The electron affinity, mean nearest-neighbour distance, ionisation energy and band gap of films that contain gallium from calculation

Calculations with PBE in VASP gave the electron affinity, mean nearest-neighbour distance, ionisation energy and band gap for 15 films that contain gallium, which are tabulated below.

```json
[
  {"crystal": "GaN(110)", "crystal structure": "zinc blende", "film": "11.3 Å", "electron affinity (eV)": 4.3, "mean nearest-neighbour distance (Å)": 1.9331, "ionisation energy (eV)": 5.73, "band gap (eV)": 1.41},
  {"crystal": "MgScGaO4(11-20)", "crystal structure": "R3m", "film": "8.3 Å", "electron affinity (eV)": 2.7, "mean nearest-neighbour distance (Å)": 1.9557, "ionisation energy (eV)": 5.76, "band gap (eV)": 3.04},
  {"crystal": "ScAl2GaN4(110)", "crystal structure": "P4mm", "film": "6.4 Å", "electron affinity (eV)": 3.3, "mean nearest-neighbour distance (Å)": 2.0209, "ionisation energy (eV)": 4.15, "band gap (eV)": 0.88},
  {"crystal": "GaAlP2(11-20)", "crystal structure": "P3m1", "film": "11.7 Å", "electron affinity (eV)": 4.1, "mean nearest-neighbour distance (Å)": 2.3516, "ionisation energy (eV)": 5.57, "band gap (eV)": 1.52},
  {"crystal": "GaP(110)", "crystal structure": "zinc blende", "film": "13.6 Å", "electron affinity (eV)": 4.3, "mean nearest-neighbour distance (Å)": 2.3659, "ionisation energy (eV)": 5.30, "band gap (eV)": 1.03},
  {"crystal": "AlGa4P5(100)", "crystal structure": "–", "film": "9 Å, Ga at the surface", "electron affinity (eV)": 3.4, "mean nearest-neighbour distance (Å)": 2.3830, "ionisation energy (eV)": 4.63, "band gap (eV)": 1.21},
  {"crystal": "Ga3In2P5(100)", "crystal structure": "Imm2", "film": "6.0 Å", "electron affinity (eV)": 4.7, "mean nearest-neighbour distance (Å)": 2.4030, "ionisation energy (eV)": 5.36, "band gap (eV)": 0.69},
  {"crystal": "GaInP2(11-20)", "crystal structure": "R3m", "film": "6.1 Å", "electron affinity (eV)": 4.7, "mean nearest-neighbour distance (Å)": 2.4121, "ionisation energy (eV)": 5.31, "band gap (eV)": 0.63},
  {"crystal": "Al2GaAs2P(100)", "crystal structure": "I-4m2", "film": "6.0 Å", "electron affinity (eV)": 5.0, "mean nearest-neighbour distance (Å)": 2.4202, "ionisation energy (eV)": 5.28, "band gap (eV)": 0.31},
  {"crystal": "Al2Ga3As4P(11-20)", "crystal structure": "R3m", "film": "6.0 Å", "electron affinity (eV)": 4.8, "mean nearest-neighbour distance (Å)": 2.4388, "ionisation energy (eV)": 5.23, "band gap (eV)": 0.39},
  {"crystal": "GaInAsP(100)", "crystal structure": "Pmn2_1", "film": "8.3 Å", "electron affinity (eV)": 3.9, "mean nearest-neighbour distance (Å)": 2.4418, "ionisation energy (eV)": 5.15, "band gap (eV)": 1.24},
  {"crystal": "Al3GaSb2P2(11-20)", "crystal structure": "R3m", "film": "10.4 Å", "electron affinity (eV)": 4.3, "mean nearest-neighbour distance (Å)": 2.4789, "ionisation energy (eV)": 4.96, "band gap (eV)": 0.63},
  {"crystal": "Al4GaSbAs4(11-20)", "crystal structure": "R3m", "film": "6.2 Å", "electron affinity (eV)": 4.9, "mean nearest-neighbour distance (Å)": 2.4925, "ionisation energy (eV)": 5.13, "band gap (eV)": 0.22},
  {"crystal": "Ga5Sb2As3(100)", "crystal structure": "C2", "film": "14.1 Å", "electron affinity (eV)": 3.7, "mean nearest-neighbour distance (Å)": 2.5518, "ionisation energy (eV)": 4.39, "band gap (eV)": 0.71},
  {"crystal": "GaAlSb2(11-20)", "crystal structure": "R3m", "film": "8.8 Å", "electron affinity (eV)": 4.0, "mean nearest-neighbour distance (Å)": 2.6819, "ionisation energy (eV)": 4.69, "band gap (eV)": 0.72}
]
```

Across the table, the electron affinity mostly decreased where the band gap increased. One deviation concerned GaN(110) and Ga5Sb2As3(100). Although GaN(110) had the larger band gap, with 1.41 eV against 0.71 eV, its electron affinity (4.3 eV) was larger than that of Ga5Sb2As3(100) (3.7 eV). A further exception was found for GaAlP2(11-20) and ScAl2GaN4(110): GaAlP2(11-20) had the larger band gap (1.52 eV against 0.88 eV), yet its electron affinity of 4.1 eV was larger than the 3.3 eV of ScAl2GaN4(110). Grouping the crystals showed a mean band gap of 0.57 eV for the 5 that contain arsenic, against 1.18 eV for all others. Among these crystals, the band gap was largest for MgScGaO4(11-20), with 3.04 eV, and smallest for Al4GaSbAs4(11-20), with 0.22 eV.